### Computed volume per atom and density in crystals that contain gold

For this exercise I calculated the volume per atom and density of 15 crystals that contain gold with PBE, running the unnamed code, and collected the results in the table below. Unlike the other columns, the mean atomic mass needs no calculation beyond the formula.

```
crystal,structure,volume per atom (Å³),density (g/cm³),mean atomic mass (u)
Cs2Au,P4/nmm,55.8,4.59,154.26
Ba2Au3,Pm-3m,41.4,6.94,173.11
AuBr6,P6/mmm,39.3,4.08,96.63
AuSb,zinc blende,30.1,8.79,159.37
Au2TeS3,P-6m2,26.5,6.46,102.95
Au3Br2,P-3m1,23.2,10.73,150.14
AuOs3,P6/mmm,22.4,14.22,191.91
AuW2N3,Amm2,18.7,8.98,101.11
CuAu,rock salt,17.1,12.62,130.26
AuW,P4/mmm,16.6,19.02,190.41
CuAu,P2_13,15.4,14.04,130.26
Ta3Au2AsO13,P1,13.9,7.69,64.19
Cu5AuRu2,P1,13.4,11.11,89.61
Cu6Au2H,P4/mmm,12.3,11.66,86.25
AuW2N3,P3m1,12.0,14.03,101.11
```

In most cases, the crystals whose density is higher are those whose volume per atom is smaller. Compare AuOs3 with Ta3Au2AsO13: with density values of 14.22 g/cm³ and 7.69 g/cm³, the density of AuOs3 is higher. Its volume per atom, however, is larger, at 22.4 Å³ against 13.9 Å³. Although AuOs3 has the larger volume per atom, it is the denser of the two. Its mean atomic mass is 191.91 u, compared with 64.19 u for Ta3Au2AsO13, and that heavier mass is the whole reason. AuW and Cu6Au2H likewise go against the trend. I get 19.02 g/cm³ and 11.66 g/cm³ for the density of AuW and Cu6Au2H, so AuW has the higher density. Its volume per atom, however, is larger: 16.6 Å³ for AuW and 12.3 Å³ for Cu6Au2H. Why is AuW denser than Cu6Au2H when its atoms take up more room? Its atoms are heavier on average, 190.41 u against 86.25 u. Density is mean atomic mass over volume per atom, so the heavier atoms more than make up for the extra volume.